Calculated band gaps for crystals that contain lithium

The table lists 7 crystals that contain lithium with their band gaps. We calculated these values with WC, using FLEUR MaX-R8.1. The geometries come from an earlier relaxation with HSE06. The mean atomic mass is not a computed result. It follows directly from the chemical formula.

```
crystal           band gap (eV)  mean atomic mass (u)
LiNbO3 (R3c)               3.63                    30
Li9BiSb2 (Immm)            0.60                    43
LiO (P4_2/mnm)             3.29                    11
LiAl2AgSe4 (I-4)           1.91                    61
LiNbO3 (P4mm)              1.97                    30
LiAl2AgTe4 (I-4)           1.76                    85
LiAl2AgS4 (I-4)            2.57                    37
```

In most cases, the crystals with a higher mean atomic mass have a smaller band gap. The trend does not hold for LiNbO3 (R3c) and LiO. LiNbO3 (R3c) has a mean atomic mass of 30 u, which is higher than the 11 u of LiO. Its band gap of 3.63 eV is still larger than the 3.29 eV of LiO. Moving one element down its group gives LiAl2AgS4 2.57 eV, LiAl2AgSe4 1.91 eV, LiAl2AgTe4 1.76 eV. The band gap decreases steadily.

The band gaps here come from WC. Such values are usually smaller than measured ones.